## Substitution energy and maximum gap near the Fermi level across tin-doped crystals that contain phosphorus

Let's start with the table. It has 13 tin-doped crystals that contain phosphorus, and the substitution energy and maximum gap near the Fermi level for each come from calculations with r2SCAN in VASP 6.6.1.

```
crystal      crystal structure                      defect  substitution energy (eV)  max. gap near the Fermi level (eV)
BaCd2P2                  P-3m1  Sn-doped, cell of 30 atoms                     1.874                               0.615
AlIn3As2P2                Cmm2  Sn-doped, cell of 32 atoms                     2.108                               0.662
Al3GaSb2AsP                 Pm  Sn-doped, cell of 32 atoms                     1.367                               0.667
AlGeP                     P3m1  Sn-doped, cell of 24 atoms                     0.602                               0.683
Al2In3P5                   R3m  Sn-doped, cell of 30 atoms                     1.887                               0.865
RuP3                       P-1  Sn-doped, cell of 48 atoms                     2.722                               0.969
AlInAsP                   Pmm2  Sn-doped, cell of 32 atoms                     2.148                               1.195
Al5In2As4P3                R3m  Sn-doped, cell of 42 atoms                     2.745                               1.216
GaP                   wurtzite  Sn-doped, cell of 36 atoms                     2.131                               1.405
Al3In2AsP4                 R3m  Sn-doped, cell of 40 atoms                     1.581                               1.513
Al3InP4                  P-4m2  Sn-doped, cell of 32 atoms                     1.633                               1.744
Al3As2P                  I-4m2  Sn-doped, cell of 30 atoms                     2.244                               1.744
ZrP2S6                  P4_2/m  Sn-doped, cell of 36 atoms                     1.898                               1.851
```

The substitution energy spans from 0.602 eV for Sn-doped AlGeP up to 2.745 eV for Sn-doped Al5In2As4P3. For maximum gap near the Fermi level and substitution energy, there's no clear pattern across the table.

The defects are neutral, and their energies are for atoms exchanged with the pure elements.